Crystals of space group P6/mmm that contain silicon and their density and lattice parameter a

PBE calculations performed in CP2K 2026.2 provide the density and lattice parameter a of the 11 crystals of space group P6/mmm that contain silicon collected here.

```
crystal   density (g/cm³)   a (Å)
LaIr3Si2             12.5  5.6582
WSi2                  9.5  4.3186
LaRu3Si2              8.1  5.6905
LuSi2                 7.0  4.0852
LaFe3Si2              6.6  5.3204
TiCo6Si6              6.2  4.8589
LaSi2                 4.9  4.1570
BaSi2                 4.2  4.1766
YSi2                  4.2  4.0884
SrSi2                 3.5  4.1449
CaSi2                 2.6  4.0566
```

A higher density is, for most entries, accompanied by a larger lattice parameter a. LuSi2 and BaSi2 run counter to this tendency. With 7.0 g/cm³, LuSi2 has a higher density than BaSi2 with 4.2 g/cm³, but a smaller lattice parameter a: 4.0852 Å compared with 4.1766 Å.

The lattice parameter a ranges from 4.0566 Å for CaSi2 to 5.6905 Å for LaRu3Si2. The 4 crystals that contain lanthanum have a mean lattice parameter a of 5.2065 Å, compared with 4.2470 Å for the others. It is usual for PBE to overestimate volumes slightly, which makes the densities slightly too low.